Density of states near the Fermi level and work function, films with (001) faces

12 films with (001) faces. Columns: density of states near the Fermi level and work function. Values calculated with PBE, run in Quantum ESPRESSO. Input structures: relaxed with PBEsol.

\begin{tabular}{lrrrr}
\hline
crystal & crystal structure & film & DOS within 0.2 eV of the Fermi level (states/eV per atom) & work function (eV) \\
\hline
Ag(001) & fcc & 12.2 Å & 0.273 & 4.253 \\
HfN(001) & rock salt & 13.5 Å & 0.283 & 2.285 \\
TaC(001) & rock salt & 8.9 Å & 0.303 & 3.461 \\
Cu(001) & – & 7 Å, Cu at the surface & 0.322 & 4.513 \\
NiSi(001) & Pnma & 11.0 Å & 0.380 & 4.404 \\
ScS(001) & rock salt & 12.9 Å & 0.516 & 2.830 \\
MoB(001) & Cmcm & 7.7 Å & 0.675 & 4.315 \\
NaNiSe2(001) & C2/c & 7.3 Å & 0.683 & 4.687 \\
NiIrGe(001) & P4/nmm & 18.3 Å & 0.850 & 4.854 \\
Ta(001) & bcc & 13.1 Å & 0.959 & 3.814 \\
ZrNb(001) & P2\_1/m & 22.6 Å & 1.380 & 3.389 \\
Mo(001) & bcc & 4.7 Å & 2.184 & 4.078 \\
\hline
\end{tabular}

Density of states near the Fermi level and work function show no consistent trend here. Mean work function: 4.648 eV for the 3 crystals that contain nickel, 3.660 eV for the others.